Below are mean nearest-neighbour distance, band gap and effective electron mass of 6 crystals of space group P4/nmm. We calculated them with VASP at the LAK level. The column for mean atomic mass comes from the formula alone.

```
crystal  mean nearest-neighbour distance (Å)  band gap (eV)  mean atomic mass (u)  electron mass (mₑ)
LaClO                                   2.67            4.7                 63.45               0.775
BaZnAsF                                 2.63            0.8                 74.16               0.234
BaZnPF                                  2.58            1.1                 63.17               0.267
BaZnNF                                  2.39            2.1                 58.93               0.327
TaPO5                                   1.61            4.5                 41.70               2.511
NbPO5                                   1.59            3.7                 29.12               1.785
```

- The largest mean nearest-neighbour distance in the table belongs to LaClO, at 2.67 Å. The smallest belongs to NbPO5, at 1.59 Å.
- On the whole, the mean atomic mass is higher in crystals whose mean nearest-neighbour distance is larger.
- LaClO and BaZnAsF go against this tendency. LaClO has the larger mean nearest-neighbour distance (2.67 Å against 2.63 Å), but its mean atomic mass is lower (63.45 u against 74.16 u).
- The mean nearest-neighbour distance increases steadily along BaZnNF 2.39 Å, BaZnPF 2.58 Å, BaZnAsF 2.63 Å.